# Calculated density, mean nearest-neighbour distance and formation energy for crystals that contain antimony

For 9 crystals that contain antimony, we calculated the density, mean nearest-neighbour distance and formation energy with SevenNet-0, using SevenNet. The results are collected in the following table.

```
crystal     structure  density (g/cm³)  mean nearest-neighbour distance (Å)  formation energy (eV/atom)
In2Cu3Sb         Amm2              7.8                               2.6947                        0.12
ScNi2Sb       Heusler              7.8                               2.6977                       -0.55
AlGaInSb3          P1              5.7                               2.7266                       -0.02
In3SbAsP         Imm2              5.2                               2.6738                       -0.16
NbSb3O10           Cm              5.1                               1.9771                       -1.56
Al2Ga3Sb5        Imm2              4.8                               2.6935                       -0.16
AlIn4Sb2P3        R3m              4.7                               2.5712                       -0.18
Ga3SbP4           R3m              4.2                               2.4165                       -0.25
TaSbS5           Cmcm              3.2                               2.3552                       -0.18
```

In most cases, the crystal with the higher density also has the larger mean nearest-neighbour distance. NbSb3O10 and AlIn4Sb2P3 go against this tendency. With a density of 5.1 g/cm³, NbSb3O10 is above AlIn4Sb2P3 (4.7 g/cm³), while the mean nearest-neighbour distance of NbSb3O10, 1.9771 Å, is smaller than that of AlIn4Sb2P3, 2.5712 Å. Compare In3SbAsP and NbSb3O10: with a density of 5.2 g/cm³ and 5.1 g/cm³, they are very close, yet the mean nearest-neighbour distance is 2.6738 Å for one and 1.9771 Å for the other.